Computed density of states near the Fermi level and substitution energy for point defects in crystals that contain lithium

For 8 point defects in crystals that contain lithium, the density of states near the Fermi level and substitution energy given below were obtained from r2SCAN calculations carried out in VASP.

\begin{tabular}{lrrrr}
\hline
crystal & crystal structure & defect & DOS within 0.4 eV of the Fermi level (states/eV per atom) & substitution energy (eV) \\
\hline
Li & bcc & Hf-doped, cell of 54 atoms & 0.494 & 2.4 \\
LiNi2P2 & I4/mmm & Al-doped, cell of 25 atoms & 0.453 & 1.8 \\
Ac4LiHgGe2 & R-3m & Zn-doped, cell of 32 atoms & 0.778 & 0.4 \\
LiSc2Pt & Heusler & Y-doped, cell of 32 atoms & 0.591 & 0.3 \\
Li5Tl2 & R-3m & Cd-doped, cell of 28 atoms & 0.334 & 0.3 \\
LiBi & P4/mmm & Pb-doped, cell of 32 atoms & 0.326 & 0.1 \\
Li2GaAu & F-43m & Al-doped, cell of 32 atoms & 0.292 & 0.0 \\
LiGa3 & Cu3Au type & Zr-doped, cell of 32 atoms & 0.331 & -1.1 \\
\hline
\end{tabular}

- No crystal in the table exceeds the substitution energy of Hf-doped Li (2.4 eV), and none falls below that of Zr-doped LiGa3 (−1.1 eV).
- Density of states near the Fermi level and substitution energy are positively correlated in this set: crystals whose density of states near the Fermi level is higher mostly have a higher substitution energy.
- The trend does not hold for Zn-doped Ac4LiHgGe2 and Hf-doped Li. Although the density of states near the Fermi level of Zn-doped Ac4LiHgGe2, 0.778 states/eV per atom, is higher than that of Hf-doped Li, 0.494 states/eV per atom, the substitution energy of Zn-doped Ac4LiHgGe2 (0.4 eV) is lower than that of Hf-doped Li (2.4 eV).

Defect energies are for neutral defects, with atoms exchanged with the pure elements.